## Crystals of two elements: density of states near the Fermi level and Fermi velocity

This table gives density of states near the Fermi level and Fermi velocity for 12 crystals of two elements. None of these values are measured. They come from r2SCAN+rVV10 calculations carried out in VASP. Before these calculations, the structures were relaxed with a different method, r2SCAN. Unlike the other columns, the mean atomic mass follows from the chemical formula and needs no calculation.

| crystal | mean atomic mass (u) | DOS within 0.2 eV of the Fermi level (states/eV per atom) | mean Fermi velocity (×10⁵ m/s) |
|---|---|---|---|
| Ni2Si (antifluorite) | 48.49 | 0.67 | 4.4 |
| ZrSi2 (I4/mmm) | 49.13 | 0.71 | 5.2 |
| ZrN (rock salt) | 52.62 | 0.32 | 10.5 |
| MoB (Cmcm) | 53.38 | 0.42 | 6.1 |
| MgZr (R-3m) | 57.76 | 0.55 | 4.5 |
| Y2C (R-3m) | 63.27 | 0.77 | 2.3 |
| SiSn (CsCl type) | 73.40 | 0.51 | 14.8 |
| GaSb (rock salt) | 95.74 | 0.55 | 11.7 |
| TaN (wurtzite) | 97.48 | 0.19 | 2.8 |
| YbSi (Cmcm) | 100.57 | 0.33 | 3.9 |
| Ta2C (CdI2 type) | 124.64 | 0.22 | 5.0 |
| IrRu (P-3m1) | 146.64 | 0.84 | 5.4 |

- Of all the crystals listed, IrRu has the highest density of states near the Fermi level, at 0.84 states/eV per atom. The lowest value belongs to TaN, at 0.19 states/eV per atom.
- In this table there is no clear relation between the mean atomic mass and the density of states near the Fermi level.
- Compare GaSb and TaN. Their mean atomic masses are almost equal, 95.74 u and 97.48 u, while the density of states near the Fermi level is 0.55 states/eV per atom for GaSb and 0.19 states/eV per atom for TaN.